Crystals that contain iridium: calculated mean nearest-neighbour distance and density

Here we look at 21 crystals that contain iridium. Their mean nearest-neighbour distance and density, as listed below, are results of calculations with r2SCAN, performed in VASP. Unlike the other columns, the mean atomic mass does not come from the calculations but from the formula of each crystal.

```
crystal,mean atomic mass (u),mean nearest-neighbour distance (Å),density (g/cm³)
TiNbIr2O8 (Cmmm),54,1.99,8.2
TiIrO3 (R3c),58,1.99,8.8
BaSrIrO4 (I4mm),69,2.17,7.8
NiIrSi2 (Pmn2_1),77,2.35,9.6
CoPtIr2Si4 (Pm),94,2.36,11.3
NiIrGe (Amm2),108,2.36,13.4
TiPtIr2Si4 (Pm),92,2.41,10.1
HfTiIr2Si4 (Pm),90,2.42,10.2
NiPd2IrGe2 (P-4m2),102,2.43,11.6
AuIrSe2 (R-3m),137,2.44,10.2
GaIr2Ge (P2_1/c),132,2.50,14.5
Ir3Ge7 (Im-3m),109,2.54,10.9
IrMo3 (Pm-3n),120,2.56,13.0
TaIr2Mo5 (P-4m2),131,2.57,13.9
Ti2CoIrSb2 (P-4m2),98,2.57,9.0
Al4RhIr3 (Im-3m),98,2.59,12.2
Ga4FeIr3 (Im-3m),114,2.59,14.1
TaCo2Ir (P4/mmm),123,2.63,15.8
Ir5Sn7 (I4mm),149,2.64,12.5
TaIr2 (P6_422),188,2.68,20.0
CeIr3 (R-3m),179,2.75,16.7
```

Of the crystals in the table, TaIr2 has the highest density, 20.0 g/cm³, and BaSrIrO4 has the lowest, 7.8 g/cm³. In most cases, a crystal whose density is higher also has a mean atomic mass that is higher. Not every crystal fits this picture. For NiIrGe the density is 13.4 g/cm³, which is higher than the 10.2 g/cm³ of AuIrSe2, but for AuIrSe2 the mean atomic mass is 137 u, and that of NiIrGe, 108 u, is lower. Although the atoms of AuIrSe2 are heavier on average than those of NiIrGe, AuIrSe2 has the lower density. This follows from the volumes per atom, 22.295 Å³ for AuIrSe2 and 13.398 Å³ for NiIrGe. Density equals mean atomic mass divided by volume per atom, and here the larger volume outweighs the larger mass.